The Debye temperature, bulk modulus and minimum optical phonon frequency in this table belong to 13 crystals of two elements and result from calculations with PET-OMat-S in UPET. Unlike the other columns, the mean atomic mass comes from the chemical formula, not from a calculation.

```
crystal    structure  elastic Debye temperature (K)  mean atomic mass (u)  bulk modulus (GPa)  min. optical phonon at Γ (cm⁻¹)
SiO2          P3_221                          574.0                    20                39.5                            120.4
CuRu3           Pmm2                          440.8                    92               253.9                            107.5
ZnO         wurtzite                          408.6                    41               123.7                             96.7
Co3Au     Cu3Au type                          380.7                    93               180.6                             94.6
HfRh3     Cu3Au type                          380.5                   122               218.2                            124.5
Ni2W3           Immm                          300.5                   134               241.5                             52.0
Al3Sn           Cmmm                          288.0                    50                59.0                             53.4
ZnPt          P4/mmm                          282.8                   130               171.4                            150.5
Fe2Te3         P-31c                          266.4                    99                73.7                             50.1
BiO2            C2/c                          261.7                    80                65.7                             50.5
NiAg3           Cmmm                          242.5                    96               108.0                             41.4
SrPd2    cubic Laves                          237.1                   100                78.0                             80.3
CrAu7          Fm-3m                          139.3                   179                85.0                             49.2
```

As the Debye temperature rises, the minimum optical phonon frequency tends to rise too. Compare ZnO and ZnPt: the Debye temperature is 408.6 K for ZnO and 282.8 K for ZnPt, while the minimum optical phonon frequency is 96.7 cm⁻¹ and 150.5 cm⁻¹. So ZnO has the higher Debye temperature but a lower minimum optical phonon frequency. The Debye temperature is highest for SiO2, at 574.0 K, and lowest for CrAu7, at 139.3 K.